For 8 sheets that contain hydrogen I calculated the band gap and electron affinity with r2SCAN+D3(BJ), using GPAW. The results are in the table below.

| crystal | form | band gap (eV) | electron affinity (eV) |
|---|---|---|---|
| SiH | 2 layers | 2.37 | 2.90 |
| CdH2O2 | 4 layers | 2.41 | 2.09 |
| ZnCdH4O4 | single layer | 2.87 | 1.46 |
| MgCdH4O4 | 2 layers | 3.14 | 1.16 |
| SnH4N2F2 | single layer | 4.33 | 1.92 |
| CaH2O2 | 2 layers | 4.51 | 0.66 |
| ScHO2 | single layer | 4.79 | 0.69 |
| AlHO2 | 2 layers | 5.23 | 0.75 |

The largest electron affinity in the table belongs to SiH (2.90 eV), the smallest to CaH2O2 (0.66 eV). On the whole, band gap falls as electron affinity rises in this table, with some exceptions. AlHO2 does not fit the trend. Compared with CaH2O2, its electron affinity is larger (0.75 eV against 0.66 eV), while its band gap is larger (5.23 eV against 4.51 eV).